The table lists 18 films that contain tantalum. For each crystal it gives the surface energy and mean nearest-neighbour distance. All values were calculated with SevenNet-0 in SevenNet 0.13.0.

\begin{tabular}{lrrrr}
\hline
crystal & crystal structure & film & surface energy (J/m²) & mean nearest-neighbour distance (Å) \\
\hline
TaSb2(001) & C2/m & 21.4 Å & 1.33 & 2.8613 \\
Ta6Nb(10-11) & R-3 & 8.2 Å & 2.62 & 2.7532 \\
TaWMo(100) & I4mm & 7.9 Å & 3.53 & 2.7066 \\
TaWMo2(010) & Cmm2 & 11.4 Å & 2.45 & 2.7040 \\
Ta2NbAl9(100) & C2/m & 8.5 Å & 1.68 & 2.7011 \\
TaW6(001) & C2/m & 14.0 Å & 3.95 & 2.6736 \\
TaWSi4(010) & Cmmm & 11.9 Å & 1.19 & 2.5926 \\
TaNbP2(010) & Pmm2 & 8.3 Å & 2.11 & 2.4927 \\
TaCo3(0001) & R-3m & 4.1 Å & 2.03 & 2.4907 \\
Ta2CS(11-20) & R-3m & 11.3 Å & 1.50 & 2.2485 \\
HfTaCN(11-20) & R3m & 4.7 Å & 2.34 & 2.1570 \\
TiTa4WC6(010) & C2/m & 9.4 Å & 2.79 & 2.1407 \\
Ta2C(11-20) & R-3m & 7.7 Å & 3.06 & 2.1327 \\
TaNbC(11-20) & P3m1 & 7.8 Å & 2.96 & 2.1317 \\
TiTaCN(11-20) & R3m & 4.6 Å & 2.63 & 2.1042 \\
NaTaN2(11-20) & R-3m & 6.2 Å & 1.27 & 2.0801 \\
TaNbN2(100) & Imm2 & 4.3 Å & 2.53 & 2.0659 \\
TaNO(001) & P2\_1/c & 10.3 Å & 1.49 & 1.9662 \\
\hline
\end{tabular}

In this table, the surface energy and the mean nearest-neighbour distance show no clear relation. Ta6Nb(10-11) and TiTaCN(11-20) have nearly the same surface energy, 2.62 J/m² and 2.63 J/m². Their mean nearest-neighbour distance differs clearly, 2.7532 Å against 2.1042 Å.